**Computed volume per atom and minimum direct gap across crystals that contain caesium**

The following table gathers 10 crystals that contain caesium, together with their volume per atom and minimum direct gap as calculated at the MS2 level in VASP. The column with the mean atomic mass is derived from the formula and does not come from the calculations.

| crystal | mean atomic mass (u) | volume per atom (Å³) | minimum direct gap (eV) |
|---|---|---|---|
| Cs2PtSi2 (P-3m1) | 103 | 44.4 | 0.5 |
| CsCdBr3 (cubic perovskite) | 97 | 34.1 | 1.6 |
| CsPbCl3 (cubic perovskite) | 89 | 36.4 | 2.2 |
| Cs2SnSe3 (C2/m) | 104 | 41.4 | 2.3 |
| Cs2AgBiBr6 (Fm-3m) | 106 | 36.2 | 2.5 |
| CsPbI3 (Cmcm) | 144 | 46.4 | 2.6 |
| CsLaS2 (R-3m) | 84 | 32.6 | 3.0 |
| CsLuS2 (R-3m) | 93 | 27.3 | 3.0 |
| CsI (CsCl type) | 130 | 49.1 | 4.6 |
| CsCdF3 (cubic perovskite) | 60 | 18.1 | 4.8 |

If you plot the volume per atom against the mean atomic mass, most points follow a rising trend, so a higher mean atomic mass usually means a larger volume per atom. You can see an exception in CsCdBr3 and CsPbCl3: CsCdBr3 has the higher mean atomic mass of the two, 97 u compared with 89 u, and still its volume per atom (34.1 Å³) is smaller than that of CsPbCl3 (36.4 Å³). The volume per atom ranges from 18.1 Å³ for CsCdF3 up to 49.1 Å³ for CsI.